Below are the calculated Poisson's ratio and density of 16 crystals that contain bismuth. The calculations used PET-OMat-S as implemented in UPET 0.3.1.

\begin{tabular}{lrrr}
\hline
crystal & structure & Poisson's ratio & density (g/cm³) \\
\hline
ScGaBi2O6 & R3 & 0.31 & 7.8 \\
CeCuBi & half-Heusler & 0.32 & 8.8 \\
CaCuBi & half-Heusler & 0.27 & 6.9 \\
K2BiSbTe4 & C2/m & 0.25 & 5.1 \\
Ni2Bi3 & P-3m1 & 0.43 & 10.7 \\
AlGaBiSb & P3m1 & 0.26 & 5.6 \\
ThBi & CsCl type & 0.37 & 11.9 \\
CaCuBi & Pnma & 0.30 & 7.1 \\
InCu6Bi & Pmm2 & 0.34 & 9.6 \\
CsBi2 & cubic Laves & 0.31 & 7.7 \\
AlB3Bi2As2 & Cm & 0.25 & 6.6 \\
AlGaBi2 & P3m1 & 0.27 & 6.3 \\
ScGeBiTe4 & Cmme & 0.28 & 6.2 \\
Pt2Bi3P & P2\_1 & 0.37 & 12.2 \\
Al2In3Bi2As3 & R3m & 0.29 & 5.6 \\
NaBiP2Se6 & P2\_1 & 0.28 & 4.7 \\
\hline
\end{tabular}

Crystals with a higher Poisson's ratio tend to have a higher density as well, though not in every case. The tendency does not hold for NaBiP2Se6 and AlB3Bi2As2. Although the Poisson's ratio of NaBiP2Se6 is higher (0.28 compared with 0.25), its density of 4.7 g/cm³ is lower than the 6.6 g/cm³ of AlB3Bi2As2. Likewise, Al2In3Bi2As3 has the higher Poisson's ratio when set against CaCuBi (half-Heusler), at 0.29 versus 0.27, while its density, at 5.6 g/cm³, is lower than the 6.9 g/cm³ of CaCuBi (half-Heusler). The mean density is 6.0 g/cm³ for the 4 crystals that contain aluminium and 8.2 g/cm³ for all other entries. It should be kept in mind that these calculations say nothing about whether each crystal can actually be made. Some of them are known only on paper.